Here we present distance to the site's neighbours, density of states near the Fermi level and change in volume per atom for 11 point defects in crystals that contain niobium, all calculated with r2SCAN+SOC in the unnamed plane-wave code.

```
crystal   crystal structure                      defect  mean distance to neighbours (Å)  DOS within 0.4 eV of the Fermi level (states/eV per atom)  change in volume (%)
Nb                      bcc                    12.5% Ba                           2.9215                                                      1.183                   6.6
Nb3Si                 Pm-3n  Sb-doped, cell of 32 atoms                           2.9376                                                      0.987                   1.5
Nb5Si3             P6_3/mcm                      10% Hf                           2.6910                                                      0.692                   1.2
NbS               NiAs type   W-doped, cell of 48 atoms                           2.4974                                                      0.605                  -0.4
Nb2AlC             P6_3/mmc                    12.5% Cd                           3.0196                                                      0.364                   1.2
NbB2                 P6/mmm   W-doped, cell of 54 atoms                           2.4323                                                      0.341                  -0.3
Nb2Al3Cu           P6_3/mmc                    8.33% Pd                           2.5131                                                      0.321                   0.3
Nb4O5              P4_2/nmc   W-doped, cell of 36 atoms                           2.1133                                                      0.261                  -0.5
NbAlRu2             Heusler  Cd-doped, cell of 32 atoms                           2.7397                                                      0.241                   1.0
TaNbN2                P-6m2                     6.25% F                           2.3072                                                      0.195                   1.0
NbN                 WC type  Pt-doped, cell of 36 atoms                           2.4081                                                      0.129                   0.5
```

The change in volume per atom ranges from -0.5 % for W-doped Nb4O5 to 6.6 % for Nb with 12.5% Ba. Crystals with a larger change in volume per atom tend to have a larger distance to the site's neighbours as well. The trend does not hold for TaNbN2 with 6.25% F and W-doped NbS. Although TaNbN2 with 6.25% F has the larger change in volume per atom (1.0 % versus -0.4 %), its distance to the site's neighbours of 2.3072 Å is smaller than the 2.4974 Å of W-doped NbS. We see the same departure for Nb with 12.5% Ba compared with Nb2AlC with 12.5% Cd. The change in volume per atom is larger for Nb with 12.5% Ba (6.6 % against 1.2 %), yet the distance to the site's neighbours is smaller for Nb with 12.5% Ba (2.9215 Å against 3.0196 Å).